**Crystals that contain oxygen: effective electron mass and minimum direct gap**

For 7 crystals that contain oxygen, the effective electron mass and minimum direct gap were calculated at the RPBE level using SIESTA 5.4.2. The results are collected in the following table. Before the calculations, each structure was relaxed using PBEsol. The mean atomic mass follows from the formula alone and is not computed.

```
crystal            electron mass (mₑ)  mean atomic mass (u)  minimum direct gap (eV)
Si3SnO8 (P3)                    1.047                  27.6                      3.6
Al3InO6 (Cm)                    0.350                  29.2                      3.5
Zr2HfTiO8 (P2/m)                1.292                  44.7                      1.8
InGaZnO4 (R3m)                  0.212                  44.8                      1.5
AlIn2Cu3O6 (C2/m)               0.478                  45.3                      1.3
CdSnO3 (R32)                    0.157                  55.8                      0.8
CsPd2O3 (R-3m)                  3.986                  65.6                      0.7
```

Ranked by mean atomic mass, the crystals appear in precisely the opposite order to their ranking by minimum direct gap. Reading down the minimum direct gap column, the largest value is that of Si3SnO8, 3.6 eV, and the smallest value is that of CsPd2O3, 0.7 eV.